Listed below are the effective electron mass and minimum direct gap of 14 crystals that contain germanium, as calculated using revTPSS and the VASP 6.6.1 code. The structures entering these calculations had been optimized with PBE. The mean atomic mass listed in the table follows from the composition and requires no calculation.

\begin{tabular}{lrrr}
\hline
crystal & mean atomic mass (u) & electron mass (mₑ) & minimum direct gap (eV) \\
\hline
Ge5SnN8 (I-4) & 42.42 & 0.143 & 1.115 \\
SiGe2Sn3N8 (Pm) & 45.82 & 0.182 & 0.889 \\
HfGe5N8 (I-4) & 46.69 & 0.185 & 1.155 \\
Si9Ge5 (Cm) & 43.99 & 0.249 & 0.904 \\
Si9Ge5 (R3m) & 43.99 & 0.259 & 0.904 \\
Li2In2SiGe3O12 (P1) & 34.07 & 0.353 & 3.008 \\
Si3GeO8 (Cmmm) & 23.74 & 0.384 & 3.765 \\
Li2Al2SiGe3O12 (P1) & 25.29 & 0.423 & 3.887 \\
Li2GeTeO6 (R3) & 31.01 & 0.507 & 2.015 \\
MgGe2PbN4 (Cm) & 54.10 & 0.556 & 1.390 \\
ZrGeO4 (I-4m2) & 37.98 & 0.580 & 3.315 \\
ZrHfGe2O8 (I-4) & 45.25 & 0.761 & 4.117 \\
Zr6HfGeO16 (C2) & 43.94 & 1.572 & 4.311 \\
Sc2SiGeO7 (Cm) & 27.51 & 2.250 & 4.738 \\
\hline
\end{tabular}

The largest minimum direct gap in the table is that of Sc2SiGeO7, at 4.738 eV, whereas SiGe2Sn3N8, at 0.889 eV, has the smallest. The minimum direct gap tends to be larger where the effective electron mass is larger, although the trend is not strict. An exception is MgGe2PbN4: its effective electron mass (0.556 mₑ) is larger than that of Si3GeO8 (0.384 mₑ), yet its minimum direct gap (1.390 eV) is smaller than that of Si3GeO8 (3.765 eV).